Numerical experiment: surface energy, density of states near the Fermi level, mean nearest-neighbour distance and work function of films with (11-20) faces that contain carbon

LDA calculations in the unnamed plane-wave code supplied the surface energy, density of states near the Fermi level, mean nearest-neighbour distance and work function of the 9 films with (11-20) faces that contain carbon in the following table.

| crystal | crystal structure | film | surface energy (J/m²) | DOS within 0.2 eV of the Fermi level (states/eV per atom) | mean nearest-neighbour distance (Å) | work function (eV) |
|---|---|---|---|---|---|---|
| TiMo3C2N2(11-20) | P-3m1 | 4.3 Å | 3.5 | 0.654 | 2.03 | 4.199 |
| MoSiC2(11-20) | P6_3mc | 4.6 Å | 2.1 | 0.315 | 1.85 | 4.935 |
| WMo2C3(11-20) | P-6m2 | 5.8 Å | 4.1 | 0.572 | 2.07 | 4.689 |
| YTaC2(11-20) | R-3m | 9.7 Å | 2.8 | 0.273 | 2.16 | 3.488 |
| TiWC2(11-20) | R-3m | 9.1 Å | 3.5 | 0.376 | 2.08 | 4.525 |
| TaNbC2(11-20) | P-6m2 | 6.0 Å | 2.9 | 0.458 | 2.09 | 4.054 |
| TiTaNbC3(11-20) | P3m1 | 4.6 Å | 4.0 | 0.604 | 2.12 | 4.261 |
| SiGe2C(11-20) | R3m | 7.1 Å | 1.0 | 0.233 | 1.99 | 4.648 |
| TiTa3C3(11-20) | R3m | 6.1 Å | 3.9 | 0.669 | 2.04 | 4.085 |

Sorting the table by mean nearest-neighbour distance shows the work function decreasing for the most part. A departure from this is found for WMo2C3(11-20) and TiMo3C2N2(11-20). Although the mean nearest-neighbour distance of WMo2C3(11-20) is larger (2.07 Å versus 2.03 Å), its work function is larger (4.689 eV versus 4.199 eV). The 4 crystals that contain tantalum have a mean work function of 3.972 eV, the remainder one of 4.599 eV. The work function ranges from 3.488 eV for YTaC2(11-20) to 4.935 eV for MoSiC2(11-20).